Calculations with mBJ in VASP 6.6.1 give the effective electron mass and effective hole mass shown here. The set holds 13 crystals that contain zinc. The geometry was not relaxed here. That step used PBE beforehand. The calculations do not give the mean atomic mass. It follows directly from the formula.

| crystal | structure | mean atomic mass (u) | electron mass (mₑ) | hole mass (mₑ) |
|---|---|---|---|---|
| ZnCd3Se4 | P-43m | 90 | 0.2 | 0.41 |
| ZnCO3 | R-3c | 25 | 0.9 | 2.07 |
| ZnCd2Te3 | Cm | 112 | 0.1 | 0.32 |
| ZnSiN2 | Pna2_1 | 30 | 0.4 | 1.39 |
| ZnPbTeSe | P3m1 | 120 | 0.4 | 0.56 |
| Zn2GeSnO6 | R3 | 42 | 0.3 | 2.78 |
| Mg3Zn4CdTe8 | Pm | 92 | 0.2 | 0.47 |
| Zn2GaIn3O8 | Cm | 48 | 0.3 | 1.62 |
| MgZnSe2 | P3m1 | 62 | 0.2 | 0.60 |
| Mg2ZnO3 | P-3m1 | 27 | 0.4 | 1.40 |
| Mg2ZnHgTe3Se | Aem2 | 97 | 0.2 | 0.38 |
| ZnAg2O2 | P2_1/c | 63 | 0.3 | 0.88 |
| ZnSiN2 | R3m | 30 | 0.3 | 0.78 |

Compare the two ends. Zn2GeSnO6 shows the largest effective hole mass, 2.78 mₑ. ZnCd2Te3 shows the smallest effective hole mass, 0.32 mₑ. In most cases, the mean atomic mass is lower when the effective hole mass is larger. This is a tendency, not a law. One exception is Zn2GeSnO6 compared with Mg2ZnO3. The effective hole mass of Zn2GeSnO6 is larger (2.78 mₑ against 1.40 mₑ). Its mean atomic mass, 42 u, is still higher than the 27 u of Mg2ZnO3. The same happens with Zn2GaIn3O8 and ZnSiN2 (R3m). Here Zn2GaIn3O8 has a larger effective hole mass (1.62 mₑ, compared with 0.78 mₑ for ZnSiN2 (R3m)). Its mean atomic mass, however, is higher. The values are 48 u for Zn2GaIn3O8 and 30 u for ZnSiN2 (R3m).